Table of calculated Fermi velocity and density of states near the Fermi level: crystals that contain tellurium

Using VASP 6.6.1 with r2SCAN+rVV10, we calculated the Fermi velocity and density of states near the Fermi level of 8 crystals that contain tellurium. The table summarizes the values. The crystal structures had been relaxed with r2SCAN+D3(BJ) before these calculations were run.

```
crystal            mean Fermi velocity (×10⁵ m/s)  DOS within 0.2 eV of the Fermi level (states/eV per atom)
NbTeS (R3m)                                 2.075                                                        1.0
VTe2 (CdI2 type)                            2.444                                                        0.7
TaTeS (R3m)                                 2.462                                                        0.8
HfTe2 (CdI2 type)                           3.700                                                        0.2
TiTe2 (CdI2 type)                           4.058                                                        0.4
SiTe2 (CdI2 type)                           5.232                                                        0.4
GeTeSe (P3m1)                               5.724                                                        0.5
CuTe (Pmmn)                                 7.637                                                        0.3
```

The density of states near the Fermi level ranges from 0.2 states/eV per atom for HfTe2 to 1.0 states/eV per atom for NbTeS. In most cases, a higher Fermi velocity goes together with a lower density of states near the Fermi level. One exception: GeTeSe has a higher Fermi velocity than HfTe2 (5.724 ×10⁵ m/s against 3.700 ×10⁵ m/s), while the density of states near the Fermi level of GeTeSe is higher (0.5 states/eV per atom against 0.2 states/eV per atom).